# The mean nearest-neighbour distance and maximum zone-centre phonon frequency without LO shift of crystals that contain niobium

For 9 crystals that contain niobium, the mean nearest-neighbour distance and maximum zone-centre phonon frequency without LO shift were computed with PBE in VASP, and the results appear in the table.

| crystal | mean nearest-neighbour distance (Å) | max. phonon at Γ, no LO shift (cm⁻¹) |
|---|---|---|
| ZrHf2Nb (Pmm2) | 3.00 | 146.7 |
| NbTe4 (P4/mcc) | 2.90 | 217.2 |
| NbW3 (Cu3Au type) | 2.89 | 220.8 |
| NbRu3 (Cu3Au type) | 2.75 | 197.4 |
| NbAl2Ni (I-4m2) | 2.69 | 360.0 |
| NbAlRu2 (P4/mmm) | 2.67 | 360.5 |
| TaNbAsP (Imm2) | 2.56 | 371.7 |
| Nb2Se5 (C2/m) | 2.43 | 298.5 |
| NaLiNb2O6 (R3) | 1.97 | 873.2 |

The mean nearest-neighbour distance and the maximum zone-centre phonon frequency without LO shift tended to move in opposite directions in this table. One exception was NbAlRu2 compared with Nb2Se5. Its mean nearest-neighbour distance was larger, at 2.67 Å versus 2.43 Å, but its maximum zone-centre phonon frequency without LO shift, at 360.5 cm⁻¹, was higher than the 298.5 cm⁻¹ of Nb2Se5. The largest mean nearest-neighbour distance belonged to ZrHf2Nb (3.00 Å), the smallest to NaLiNb2O6 (1.97 Å).